We calculate the lattice parameter a, density and elastic constant C11 of 11 crystals with the antifluorite structure with SevenNet-l3i5 in SevenNet 0.13.0 and collect the values in the table below. The formula alone fixes the mean atomic mass, so it is not a calculated result.

| crystal | a (Å) | mean atomic mass (u) | density (g/cm³) | C11 (GPa) |
|---|---|---|---|---|
| Sr2Si | 7.69 | 68 | 3.0 | 57.31 |
| Cu2Se | 5.81 | 69 | 7.0 | 60.56 |
| Cu2Te | 6.15 | 85 | 7.3 | 68.98 |
| Al2Mo | 6.13 | 50 | 4.3 | 75.03 |
| Cu2S | 5.55 | 53 | 6.2 | 113.47 |
| Al2Au | 6.06 | 84 | 7.5 | 123.96 |
| Ti2Ni | 5.83 | 51 | 5.2 | 125.65 |
| V2Ni | 5.55 | 54 | 6.2 | 133.88 |
| Ni2Si | 5.31 | 48 | 6.4 | 205.75 |
| Pt2Si | 5.74 | 139 | 14.7 | 217.93 |
| Co2Si | 5.25 | 49 | 6.7 | 285.46 |

In most pairs of crystals, the one with the larger lattice parameter a has the lower elastic constant C11. Al2Mo and Cu2Se go against this tendency: Al2Mo has the larger lattice parameter a (6.13 Å against 5.81 Å), yet its elastic constant C11 is higher (75.03 GPa against 60.56 GPa).